For 10 crystals that contain scandium, the density and c-axis Drude plasma energy were calculated with PBEsol in Quantum ESPRESSO, and the results are collected in the following table.

```
crystal  structure  density (g/cm³)  c-axis Drude plasma energy (eV)
ScBe5       P6/mmm              2.4                              5.3
Sc2HfN3      P-3m1              7.7                              4.8
ScTe     NiAs type              5.8                              3.8
Sc2PSe        R-3m              4.4                              3.7
ScIrSi3       I4mm              6.7                              3.6
Sc2O      I4_1/amd              3.9                              3.5
Sc2N      I4_1/amd              3.7                              3.3
Sc2SeS        R-3m              4.6                              2.8
Sc2C      I4_1/amd              3.4                              2.1
Sc2TeSe       R-3m              5.6                              1.9
```

The values of the density are scattered without apparent order when they are set against the c-axis Drude plasma energy. Among the crystals listed, ScBe5 has the highest c-axis Drude plasma energy, at 5.3 eV, whereas the lowest c-axis Drude plasma energy, 1.9 eV, belongs to Sc2TeSe. A mean c-axis Drude plasma energy of 2.8 eV is obtained for the 3 crystals that contain selenium, as compared with 3.8 eV for the others.